For 11 crystals of space group P3m1 we calculated the Debye temperature and Young's modulus with PET-MAD-S 1.6 in UPET, and the table collects the results.

| crystal | elastic Debye temperature (K) | Young's modulus (GPa) |
|---|---|---|
| Mg3Hg3Te4Se2 | 161.54 | 36.8 |
| ZnCdHgSe3 | 186.76 | 47.6 |
| InCuSe2 | 207.43 | 49.8 |
| Al5In3Sb8 | 237.80 | 63.0 |
| In8Sb3As2P3 | 230.03 | 63.7 |
| Ge2Pb5C3 | 198.37 | 65.2 |
| LuMgCuAs2 | 309.18 | 109.2 |
| YAlN2 | 440.31 | 116.4 |
| Si5Ge6C | 435.04 | 130.3 |
| Al3P2N | 594.74 | 138.1 |
| Si5Ge2C3 | 616.11 | 193.8 |

In general, a higher Young's modulus comes with a higher Debye temperature in this table, with some exceptions. Ge2Pb5C3 and Al5In3Sb8 go against the trend. Ge2Pb5C3 has the higher Young's modulus of the two (65.2 GPa versus 63.0 GPa), but its Debye temperature of 198.37 K is lower than the 237.80 K we get for Al5In3Sb8. The Young's modulus is highest for Si5Ge2C3 (193.8 GPa) and lowest for Mg3Hg3Te4Se2 (36.8 GPa).